Calculated values of substitution energy and change in volume per atom are given below for 10 silicon-doped crystals that contain arsenic. All calculations used SevenNet-l3i5 and were run in SevenNet.

| crystal | crystal structure | defect | substitution energy (eV) | change in volume (%) |
|---|---|---|---|---|
| Li2Zn2AsP | R3m | Si-doped, +1.2% biaxial strain in the (0001) plane, cell of 24 atoms | 1.353 | 0.63 |
| Al3B2As3P2 | R3m | Si-doped, cell of 30 atoms | 1.788 | 0.13 |
| Al6Sb3AsP2 | Cm | Si-doped, cell of 48 atoms | 1.367 | 0.07 |
| AlGaSbAs | P3m1 | Si-doped, cell of 36 atoms | 0.904 | −0.37 |
| Al2Ga3As5 | R3m | Si-doped, cell of 30 atoms | 0.847 | −0.41 |
| Al3InAs4 | I4/mmm | Si-doped, cell of 32 atoms | 0.462 | −0.42 |
| Al3GaAs3P | R3m | Si-doped, cell of 32 atoms | 0.781 | −0.42 |
| Ga4Sb3As | P-43m | Si-doped, cell of 32 atoms | 0.763 | −0.46 |
| BaCu4As2 | R-3m | Si-doped, cell of 28 atoms | 0.148 | −0.70 |
| Ga3In2Sb2As3 | R3m | Si-doped, cell of 30 atoms | 0.393 | −1.85 |

A higher substitution energy tends to go with a larger change in volume per atom, although not in every case. Compare Si-doped Al3B2As3P2 with Si-doped Li2Zn2AsP: substitution energy 1.788 eV against 1.353 eV, change in volume per atom 0.13 % against 0.63 %. Here the higher substitution energy comes with a smaller change in volume per atom, contrary to the tendency. Si-doped Li2Zn2AsP shows the largest change in volume per atom in the table, at 0.63 %, whilst Si-doped Ga3In2Sb2As3 shows the smallest, at −1.85 %. The defects are neutral, and their energies are for atoms exchanged with the pure elements.